I ran r2SCAN calculations in VASP 6.6.1 for 7 point defects in crystals that contain nickel, and the table collects their distance to the site's neighbours and density of states near the Fermi level.

| crystal | crystal structure | defect | mean distance to neighbours (Å) | DOS within 0.4 eV of the Fermi level (states/eV per atom) |
|---|---|---|---|---|
| ScNi2 | cubic Laves | Cu-doped, cell of 24 atoms | 2.43 | 0.728 |
| ThInNi | P-62m | 16.7% Pt | 3.01 | 0.549 |
| CoNiPt2Si2 | R3m | 25% Zn | 2.40 | 0.452 |
| Al6Ni5Rh | P4/mmm | 16.7% Si | 2.40 | 0.335 |
| NiAs2 | Pnnm | Co-doped, cell of 24 atoms | 2.34 | 0.316 |
| CoNi2PdSi4 | Pm | 25% Pt | 2.42 | 0.268 |
| Co2NiRuSi8 | P4/mmm | Ga-doped, cell of 24 atoms | 2.52 | 0.248 |

I looked for a link between density of states near the Fermi level and distance to the site's neighbours here and did not find a clear one.